The following table contains calculated transverse speed of sound and mean nearest-neighbour distance for 10 crystals of space group P3m1 that contain nitrogen. All calculations used PBEsol and were run in the unnamed code.

```
crystal     transverse speed of sound (km/s)  mean nearest-neighbour distance (Å)
Al2GaB3N6                              5.909                               1.6588
NbVN2                                  2.568                               1.8915
Ga3InN4                                3.671                               1.9627
Al2In4PN5                              3.064                               2.0848
HfRuN                                  2.331                               2.1276
HfTi2CN2                               4.748                               2.1511
HfNbMo2N4                              3.766                               2.1554
ZrMo2CN2                               3.702                               2.1587
NbW2CN2                                4.072                               2.1700
Ti3TaAl2N2                             4.364                               2.2597
```

Across the table, the mean nearest-neighbour distance is largest for Ti3TaAl2N2 (2.2597 Å) and smallest for Al2GaB3N6 (1.6588 Å). The transverse speed of sound and the mean nearest-neighbour distance do not appear to be correlated in any obvious way for these crystals.